## Volumes per atom of crystals of space group R-3c that contain oxygen

Using the unnamed code with PBE, we obtained the volumes per atom of 19 crystals of space group R-3c that contain oxygen, listed in the table below. The mean atomic mass listed here is derived from the formula rather than calculated.

```
crystal	mean atomic mass (u)	volume per atom (Å³)
LuAlO3	50	10.182
LiTaO3	47	10.878
ScBiO3	60	13.420
ScAlO3	24	9.697
LaRhO3	58	12.625
AlGaO3	29	9.528
MnCO3	23	10.508
GaInO3	47	11.203
Hf3O	138	17.408
Al2O3	20	8.761
Co2O3	33	8.663
NbCuO3	41	11.281
ScFeO3	30	9.708
GaBiO3	65	12.039
Ni2O3	33	9.143
ScCoO3	30	9.599
In2O3	56	13.243
YScO3	36	12.700
Ga2O3	37	10.060
```

The volume per atom spans from 8.663 Å³ for Co2O3 to 17.408 Å³ for Hf3O. Crystals with a larger volume per atom mostly have a higher mean atomic mass as well. An exception appears between MnCO3 (volume per atom 10.508 Å³, mean atomic mass 23 u) and Co2O3 (volume per atom 8.663 Å³, mean atomic mass 33 u). The volume per atom is larger for MnCO3, but its mean atomic mass is lower. The comparison of YScO3 with LuAlO3 gives one more exception. With 12.700 Å³, the volume per atom of YScO3 is larger than the 10.182 Å³ of LuAlO3, but the mean atomic mass of YScO3 is lower, 36 u against 50 u. Among the 4 crystals that contain aluminium, the volume per atom averages 9.542 Å³. Outside this group the average is 11.499 Å³.

Because PBE usually overestimates volumes slightly, the densities it gives tend to be slightly low.